# Debye temperature and mean nearest-neighbour distance for a set of crystals that contain niobium

This table contains 20 crystals that contain niobium and their Debye temperature and mean nearest-neighbour distance, each calculated with PET-OMat-S in UPET.

| crystal | structure | elastic Debye temperature (K) | mean nearest-neighbour distance (Å) |
|---|---|---|---|
| Ti3NbN4 | R-3m | 733 | 2.1355 |
| Nb7MoN8 | Pmm2 | 694 | 2.2072 |
| TaNb7N8 | P-6m2 | 663 | 2.2207 |
| YNbC2 | R-3m | 644 | 2.3252 |
| Ta3NbV2N6 | P-6 | 572 | 2.0596 |
| HfTaNbC3 | I4mm | 571 | 2.2455 |
| SrNbO3 | cubic perovskite | 499 | 2.2140 |
| TaNb2W5C6 | Pm | 448 | 2.1645 |
| HfNbO4 | P2_12_12 | 432 | 2.0290 |
| NbCoMo | Ima2 | 388 | 2.5298 |
| HfNbVMoO8 | P2 | 386 | 2.0122 |
| NbAg2BiO6 | R-3 | 376 | 2.0976 |
| Nb2GaRh | Pmmm | 360 | 2.7559 |
| Ta3NbSi4 | Pmmm | 332 | 2.5773 |
| Nb2VRe | P2/m | 324 | 2.7254 |
| NbMo | CsCl type | 321 | 2.8016 |
| NbMnSb2 | P-3m1 | 306 | 2.7174 |
| NbV2Zn | Ama2 | 305 | 2.5129 |
| Ta3Nb3W2 | Pmmm | 197 | 2.8277 |
| Ta2Nb3 | R-3m | 170 | 2.8196 |

Crystals with a higher Debye temperature tend to have a smaller mean nearest-neighbour distance. The tendency does not hold for TaNb7N8 and HfNbVMoO8. Although TaNb7N8 has the higher Debye temperature, 663 K compared with 386 K, its mean nearest-neighbour distance of 2.2207 Å is larger than the 2.0122 Å of HfNbVMoO8. Crystals that contain nitrogen, 4 in number, average a Debye temperature of 666 K. The rest average 379 K.